The table below gives the calculated density and volume per atom of 8 crystals that contain iridium, obtained with vdW-DF in SIESTA 5.4.2. Unlike the other columns, the mean atomic mass comes straight from the formula rather than from the calculations.

\begin{tabular}{lrrrr}
\hline
crystal & structure & mean atomic mass (u) & density (g/cm³) & volume per atom (Å³) \\
\hline
Ir3RuO8 & Immm & 67.14 & 9.97 & 11.2 \\
IrO2 & rutile & 74.74 & 11.08 & 11.2 \\
Ti2Cu3IrW2 & I4mm & 105.78 & 11.63 & 15.1 \\
LiIn2Ir & Heusler & 107.20 & 9.68 & 18.4 \\
IrMo & Pmma & 144.09 & 15.52 & 15.4 \\
IrRu & P-3m1 & 146.64 & 16.57 & 14.7 \\
Ir5Sn7 & I4mm & 149.34 & 11.37 & 21.8 \\
CdIr4 & R-3m & 176.26 & 18.37 & 15.9 \\
\hline
\end{tabular}

On the whole, the mean atomic mass is higher where the volume per atom is larger. Compare LiIn2Ir and IrRu: 18.4 Å³ against 14.7 Å³ for the volume per atom, but 107.20 u against 146.64 u for the mean atomic mass, so the mean atomic mass of LiIn2Ir is lower despite its larger volume per atom.